# Calculated maximum gap near the Fermi level and maximum atomic spin moment of oxygen vacancies in crystals that contain oxygen

This table summarizes calculated values of maximum gap near the Fermi level and maximum atomic spin moment for 7 oxygen vacancies in crystals that contain oxygen. Each value comes from LDA, as implemented in CP2K 2026.2. The structures used here had previously been relaxed with PBEsol.

```json
[
  {"crystal": "Mg3MnO4", "crystal structure": "C2/m", "defect": "O vacancy (next to 5 Mg and 1 Mn), cell of 31 atoms", "max. gap near the Fermi level (eV)": 0.80, "max. spin moment of an atom (μB)": 4.71},
  {"crystal": "MnO", "crystal structure": "R-3m", "defect": "O vacancy, −3.6% biaxial strain in the (0001) plane, cell of 27 atoms", "max. gap near the Fermi level (eV)": 0.44, "max. spin moment of an atom (μB)": 4.55},
  {"crystal": "V2MnO6", "crystal structure": "C2/m", "defect": "O vacancy (site 3 of 3), cell of 26 atoms", "max. gap near the Fermi level (eV)": 0.53, "max. spin moment of an atom (μB)": 4.40},
  {"crystal": "MgCr2O4", "crystal structure": "I4_1/amd", "defect": "O vacancy, cell of 27 atoms", "max. gap near the Fermi level (eV)": 0.72, "max. spin moment of an atom (μB)": 3.06},
  {"crystal": "MgV2O6", "crystal structure": "C2/m", "defect": "O vacancy (2-fold site), cell of 26 atoms", "max. gap near the Fermi level (eV)": 1.90, "max. spin moment of an atom (μB)": 1.79},
  {"crystal": "ZrTiPb2O6", "crystal structure": "P4mm", "defect": "O vacancy (next to 1 Ti), cell of 29 atoms", "max. gap near the Fermi level (eV)": 1.71, "max. spin moment of an atom (μB)": 0.02},
  {"crystal": "TiO2", "crystal structure": "I4_1/amd", "defect": "O vacancy, cell of 29 atoms", "max. gap near the Fermi level (eV)": 2.43, "max. spin moment of an atom (μB)": 0.00}
]
```

The maximum atomic spin moment and the maximum gap near the Fermi level broadly move in opposite directions: where the maximum atomic spin moment is larger, the maximum gap near the Fermi level is usually smaller. An example of an exception is provided by the O vacancy in Mg3MnO4 and the O vacancy in V2MnO6. The maximum atomic spin moment is larger for the O vacancy in Mg3MnO4 (4.71 μB) than for the O vacancy in V2MnO6 (4.40 μB), but the maximum gap near the Fermi level is larger for the O vacancy in Mg3MnO4, at 0.80 eV against 0.53 eV. For the 3 entries that contain manganese, the mean maximum gap near the Fermi level comes to 0.59 eV. The other entries average 1.69 eV.